Listed below are 10 crystals of space group P-6m2 together with their density and volume per atom. These values were obtained from MACE-MPA-0 calculations in MACE. The mean atomic mass is not a calculated result. It follows directly from the chemical formula.

```
crystal    mean atomic mass (u)  density (g/cm³)  volume per atom (Å³)
LiScS2                    29.00            2.276                  21.2
Ca4As2Se                  55.59            2.524                  36.6
HfGeO4                    52.52            3.400                  25.7
Sc3GaN4                   32.58            4.176                  13.0
Be3InAs2P                 46.10            4.487                  17.1
Cu3AsP                    59.31            5.557                  17.7
Al3WN4                    40.10            7.303                   9.1
Nb3CrC2N2                 47.84            7.407                  10.7
Al2Ni7Sn2                 63.84            7.779                  13.6
Cr2WP3                    63.46            8.202                  12.8
```

The highest density in the table belongs to Cr2WP3 (8.202 g/cm³). The lowest belongs to LiScS2 (2.276 g/cm³). A tendency is apparent: where the density is higher, the volume per atom is usually smaller. The tendency is not followed by Cu3AsP and Sc3GaN4. Here Cu3AsP has the higher density, 5.557 g/cm³ compared with 4.176 g/cm³, while its volume per atom of 17.7 Å³ is larger than the value of 13.0 Å³ for Sc3GaN4. Density is mean atomic mass over volume per atom, so Cu3AsP can be denser than Sc3GaN4 while occupying more volume per atom. Its mean atomic mass of 59.31 u, against 32.58 u for Sc3GaN4, explains the difference. The comparison of Al2Ni7Sn2 with Al3WN4 also runs counter to the tendency, since Al2Ni7Sn2 has a higher density than Al3WN4, 7.779 g/cm³ against 7.303 g/cm³, but its volume per atom of 13.6 Å³ is larger than the 9.1 Å³ found for Al3WN4. The higher density of Al2Ni7Sn2 relative to Al3WN4, despite its larger volume per atom, is explained by atomic mass. Its atoms average 63.84 u, compared with 40.10 u for Al3WN4.